Ionisation energy, band gap and mean nearest-neighbour distance in sheets that contain selenium

Values of ionisation energy, band gap and mean nearest-neighbour distance are given for 8 sheets that contain selenium. All were obtained from WC calculations performed with Quantum ESPRESSO.

| crystal | ionisation energy (eV) | band gap (eV) | mean nearest-neighbour distance (Å) |
|---|---|---|---|
| GaSe | 5.88 | 2.072 | 2.45 |
| Al2SeS | 6.07 | 1.990 | 2.38 |
| WMoSe4 | 5.24 | 1.546 | 2.52 |
| Mo3Te2Se4 | 5.14 | 1.391 | 2.56 |
| Mo3Te4Se2 | 5.02 | 1.275 | 2.61 |
| GeSe | 4.33 | 0.889 | 2.51 |
| Bi2Se3 | 5.99 | 0.844 | 2.89 |
| BiAsTe2Se | 5.14 | 0.691 | 2.90 |

A larger band gap tends to accompany a smaller mean nearest-neighbour distance, though not in every case. Contrary to this tendency, the mean nearest-neighbour distance of Mo3Te2Se4 (2.56 Å) is larger than that of GeSe (2.51 Å), even though the band gap of Mo3Te2Se4 (1.391 eV) is larger than that of GeSe (0.889 eV). The mean nearest-neighbour distance is largest for BiAsTe2Se, at 2.90 Å, and smallest for Al2SeS, at 2.38 Å.